Computed volume per atom and density for crystals of three elements

This table gives calculated values, not measured ones: the volume per atom and density of 14 crystals of three elements, obtained with PBE in VASP 6.6.1.

```
crystal	volume per atom (Å³)	density (g/cm³)
LiMgSn (P6_3/mmc)	22.3	3.73
Al3SbAs2 (C222_1)	25.6	3.81
CuSnP2 (I-42d)	21.7	4.68
ZrTiC2 (P4/mmm)	11.7	5.77
Y5InN6 (C2/m)	14.5	6.14
V6AlIn (Pm-3)	14.7	6.34
ZrCoP (P-62m)	14.1	7.13
HgSb2O6 (P-31m)	13.9	7.17
ZrTaSi2 (Pmm2)	17.0	8.03
CrFeNi2 (Pmmm)	11.3	8.26
CrAuSe2 (P-3m1)	20.0	8.46
Al2CoPt (Imm2)	13.2	9.68
ZrTa2N3 (P-6m2)	11.4	11.99
TaWC2 (Imma)	10.9	14.86
```

The volume per atom ranges from 10.9 Å³ for TaWC2 to 25.6 Å³ for Al3SbAs2. The table shows a tendency for the density to decrease as the volume per atom increases.

CrAuSe2 departs from this tendency: its volume per atom is larger than that of ZrTiC2 (20.0 Å³ against 11.7 Å³), yet its density is higher (8.46 g/cm³ against 5.77 g/cm³). The larger volume per atom of CrAuSe2 would on its own lower the density, but the mean atomic mass of CrAuSe2, 101.7 u, exceeds that of ZrTiC2, 40.8 u, by enough to make CrAuSe2 the denser crystal.